### Table of calculated mean nearest-neighbour distance and maximum zone-centre phonon frequency without LO shift for crystals that contain sulfur

All values of mean nearest-neighbour distance and maximum zone-centre phonon frequency without LO shift in the table refer to 14 crystals that contain sulfur and were computed with CP2K at the PBE level.

| crystal | structure | mean nearest-neighbour distance (Å) | max. phonon at Γ, no LO shift (cm⁻¹) |
|---|---|---|---|
| TiPbSO2 | P4/mmm | 2.2574 | 391 |
| Ta2CS | R-3m | 2.3038 | 688 |
| TaS4 | P4/mcc | 2.3069 | 356 |
| TaWS8 | P422 | 2.3280 | 336 |
| CdZnS2 | P-4m2 | 2.4281 | 292 |
| Ni2SeS | P-6m2 | 2.4314 | 224 |
| Ge3SnSe2S2 | Imm2 | 2.5940 | 243 |
| LiScS2 | R-3m | 2.6054 | 367 |
| BaPbSO | R3m | 2.7841 | 285 |
| Sn3PbS4 | R-3m | 2.9467 | 223 |
| SnPb7Se4S4 | Cmmm | 3.0307 | 205 |
| Pb2SeS | P4/mmm | 3.0745 | 95 |
| Pb2TeS | R-3m | 3.0974 | 160 |
| KLaTeS | R3m | 3.1296 | 200 |

In general, a higher maximum zone-centre phonon frequency without LO shift goes along with a smaller mean nearest-neighbour distance in this set. This trend does not hold for every pair, however. Of LiScS2 and CdZnS2, LiScS2 has the higher maximum zone-centre phonon frequency without LO shift (367 cm⁻¹ against 292 cm⁻¹), yet its mean nearest-neighbour distance (2.6054 Å) is larger than that of CdZnS2 (2.4281 Å). A further exception concerns BaPbSO and Ni2SeS: although BaPbSO has the higher maximum zone-centre phonon frequency without LO shift (285 cm⁻¹ against 224 cm⁻¹), its mean nearest-neighbour distance of 2.7841 Å is larger than the 2.4314 Å found for Ni2SeS.